## Volume per atom, maximum zone-centre phonon frequency without LO shift and density of crystals of two elements

I calculated the volume per atom, maximum zone-centre phonon frequency without LO shift and density of 10 crystals of two elements with SCAN, using VASP, and the values are collected in the table below.

| crystal | structure | volume per atom (Å³) | max. phonon at Γ, no LO shift (cm⁻¹) | density (g/cm³) |
|---|---|---|---|---|
| CdTe | wurtzite | 34.893 | 140 | 5.71 |
| AlAu | Fd-3m | 16.352 | 244 | 11.37 |
| TiGa | P4/mmm | 15.372 | 261 | 6.35 |
| TiAl | P4/mmm | 16.041 | 271 | 3.87 |
| SiSn | Pmma | 26.673 | 417 | 4.57 |
| HfC | rock salt | 12.281 | 421 | 12.88 |
| VC | rock salt | 8.895 | 520 | 5.88 |
| HfC | zinc blende | 15.570 | 569 | 10.16 |
| Cu2O | Pn-3m | 12.712 | 665 | 6.23 |
| HfO2 | P4_2/nmc | 10.871 | 687 | 10.72 |

Where the maximum zone-centre phonon frequency without LO shift is higher, the volume per atom is mostly smaller. An exception I noticed is SiSn: its maximum zone-centre phonon frequency without LO shift of 417 cm⁻¹ is above the 261 cm⁻¹ of TiGa, but its volume per atom, 26.673 Å³, is larger than the 15.372 Å³ I get for TiGa. The volume per atom of SiSn is 26.673 Å³ and that of HfC (rock salt) is 12.281 Å³, even though their maximum zone-centre phonon frequencies without LO shift are nearly equal (417 cm⁻¹ and 421 cm⁻¹).